## Table of minimum optical phonon frequency and Drude plasma energy for crystals of three elements

Listed here are 12 crystals of three elements together with their minimum optical phonon frequency and Drude plasma energy. All values were obtained from PBEsol calculations carried out in VASP.

| crystal | min. optical phonon at Γ (cm⁻¹) | Drude plasma energy (eV) |
|---|---|---|
| CoW2B2 (Immm) | 171.19 | 4.34 |
| NbAl3Ni2 (P4/mmm) | 128.36 | 4.89 |
| Al3Cu2Ru (P4/mmm) | 121.39 | 5.51 |
| NiAgSn2 (P-3m1) | 105.68 | 6.47 |
| NiIr2Ru (P3m1) | 96.23 | 6.66 |
| Pt2WMo (P4/mmm) | 94.57 | 6.33 |
| TiTaMo2 (Cmm2) | 90.30 | 6.14 |
| InAg2Sb (P-6m2) | 85.13 | 6.47 |
| NbCo2Mo (Cmmm) | 65.31 | 6.71 |
| AuPdSn4 (P4/mmm) | 47.64 | 6.74 |
| Ag2AuPd (P-6m2) | 44.62 | 7.19 |
| In2CuAg (P3m1) | 37.89 | 8.05 |

The highest minimum optical phonon frequency belongs to CoW2B2 (171.19 cm⁻¹), the lowest to In2CuAg (37.89 cm⁻¹). A higher minimum optical phonon frequency tends to go with a lower Drude plasma energy, although the relation is not strict. Against this tendency, the Drude plasma energy of NiAgSn2 is higher than that of TiTaMo2, 6.47 eV as opposed to 6.14 eV, even though NiAgSn2 has the higher minimum optical phonon frequency of the two (105.68 cm⁻¹ as opposed to 90.30 cm⁻¹). Taken as a group, the 4 crystals that contain silver average 68.33 cm⁻¹ in minimum optical phonon frequency. The others average 101.87 cm⁻¹.